# Table of point defects in crystals that contain nitrogen with gap between filled and empty levels and maximum atomic spin moment

The table lists 6 point defects in crystals that contain nitrogen. For each crystal it gives the gap between filled and empty levels and maximum atomic spin moment. All values were calculated with DD-RSH-CAM in VASP. The crystal structures were relaxed beforehand with r2SCAN.

```
crystal   crystal structure                      defect  gap between filled and empty levels (eV)  max. spin moment of an atom (μB)
Si2N2O               Cmc2_1   V-doped, cell of 40 atoms                                      5.94                             1.021
Hf3N4                 I-43d  Cr-doped, cell of 28 atoms                                      0.35                             2.764
CuCSN                   R3m  Ni-doped, cell of 32 atoms                                      0.00                             1.284
MnCN2                  R-3m   P-doped, cell of 32 atoms                                      3.30                             4.640
Si3Ge3N8                 R3  Bi-doped, cell of 28 atoms                                      1.73                             0.264
AlN             zinc blende                    6.25% Co                                      2.95                             3.225
```

P-doped MnCN2 has the largest maximum atomic spin moment in the table, at 4.640 μB. Bi-doped Si3Ge3N8 has the smallest, at 0.264 μB. In this table, the maximum atomic spin moment and the gap between filled and empty levels show no clear relation.